# The formation energy and density of states near the Fermi level of crystals that contain arsenic

We report the calculated formation energy and density of states near the Fermi level of 15 crystals that contain arsenic. All values come from PBE runs in VASP.

\begin{tabular}{lrrr}
\hline
crystal & structure & formation energy (eV/atom) & DOS within 0.2 eV of the Fermi level (states/eV per atom) \\
\hline
LiCoAs & P4/nmm & -0.504 & 0.778 \\
Ti2Ni2As3F3 & R3 & -1.204 & 0.699 \\
LaRh2As2 & P4/nmm & -0.969 & 0.697 \\
Al2FeCoAs2 & R-3m & -0.293 & 0.663 \\
NbMoAs2 & P2\_1/m & -0.420 & 0.582 \\
BaSrPd4As4 & C2/m & -0.753 & 0.447 \\
CaAl2InAs & P3m1 & -0.252 & 0.393 \\
Zn4As2S & P4/mmm & 0.011 & 0.310 \\
YAgAs2 & P4/nmm & -0.759 & 0.286 \\
Zn2CdAsP & P4mm & -0.011 & 0.230 \\
GaB2Sb2As & P3m1 & 0.340 & 0.168 \\
InTlAsBr & Fmmm & -0.305 & 0.163 \\
ZnSiAs2 & R3m & -0.096 & 0.159 \\
Ga4AsN3 & P3m1 & -0.179 & 0.132 \\
InBAs2 & R3m & 0.260 & 0.116 \\
\hline
\end{tabular}

The highest density of states near the Fermi level belongs to LiCoAs (0.778 states/eV per atom), the lowest to InBAs2 (0.116 states/eV per atom). A higher formation energy mostly goes with a lower density of states near the Fermi level. Al2FeCoAs2 departs from this trend: its formation energy of -0.293 eV/atom exceeds the -0.759 eV/atom of YAgAs2, yet its density of states near the Fermi level of 0.663 states/eV per atom is higher than the 0.286 states/eV per atom of YAgAs2. The calculations leave open whether every crystal listed can be made. A number of them have not been realised outside computation.